The table below lists the shear modulus, elastic constant C12, mean nearest-neighbour distance and minimum direct gap of 9 crystals that contain magnesium, which I calculated with LDA in VASP 6.6.1.

<table>
<tr><th>crystal</th><th>shear modulus (GPa)</th><th>C12 (GPa)</th><th>mean nearest-neighbour distance (Å)</th><th>minimum direct gap (eV)</th></tr>
<tr><td>MgO (rock salt)</td><td>137</td><td>96</td><td>2.08</td><td>5.037</td></tr>
<tr><td>MgS (rock salt)</td><td>58</td><td>43</td><td>2.57</td><td>3.837</td></tr>
<tr><td>Mg2SeS (R3m)</td><td>17</td><td>44</td><td>2.46</td><td>2.634</td></tr>
<tr><td>Mg4Te3Se (P-43m)</td><td>13</td><td>36</td><td>2.65</td><td>2.050</td></tr>
<tr><td>Mg3Te2Se (P3m1)</td><td>13</td><td>32</td><td>2.65</td><td>1.796</td></tr>
<tr><td>MgSn2Br6 (P-31m)</td><td>11</td><td>29</td><td>2.71</td><td>1.782</td></tr>
<tr><td>MgZnSe2 (P6_3mc)</td><td>20</td><td>47</td><td>2.45</td><td>1.589</td></tr>
<tr><td>MgZrAlIr (F-43m)</td><td>67</td><td>136</td><td>2.75</td><td>1.437</td></tr>
<tr><td>MgHgSe2 (P-4m2)</td><td>15</td><td>36</td><td>2.57</td><td>0.548</td></tr>
</table>

Broadly, I see elastic constant C12 and shear modulus rising and falling together here, in the sense that a higher elastic constant C12 tends to come with a higher shear modulus. Compare Mg2SeS and MgS. The elastic constant C12 is 44 GPa for Mg2SeS and 43 GPa for MgS, the shear modulus 17 GPa and 58 GPa. Here the crystal with the higher elastic constant C12 has the lower shear modulus, contrary to the trend.